### Crystals of three elements: calculated volume per atom and shear modulus

The following table summarizes the volume per atom and shear modulus of 9 crystals of three elements, as calculated with the unnamed code at the rVV10 level.

| crystal | volume per atom (Å³) | shear modulus (GPa) |
|---|---|---|
| NbMo3S8 (Imm2) | 18.8 | 32 |
| PtTeO (P3m1) | 17.4 | 16 |
| WMoO6 (Pm) | 12.9 | 49 |
| TaMoS4 (P-6m2) | 19.3 | 30 |
| GeSnO4 (Cmmm) | 11.3 | 94 |
| MgSc2Se4 (R-3m) | 28.0 | 9 |
| Ni2PtSe6 (R-3) | 19.9 | 27 |
| MnZnCl4 (C2/m) | 22.2 | 12 |
| As3PTe6 (Cm) | 29.4 | 19 |

In most cases, the shear modulus is lower where the volume per atom is larger. Contrary to this tendency, TaMoS4 has a larger volume per atom than PtTeO (19.3 Å³ against 17.4 Å³), while its shear modulus is higher (30 GPa against 16 GPa). An additional counterexample is provided by As3PTe6 relative to MnZnCl4. The larger volume per atom is found for As3PTe6 (29.4 Å³, as opposed to 22.2 Å³), while the shear modulus of As3PTe6, at 19 GPa, is higher than that of MnZnCl4 at 12 GPa. The highest shear modulus in the table is found for GeSnO4 (94 GPa), and the lowest for MgSc2Se4 (9 GPa).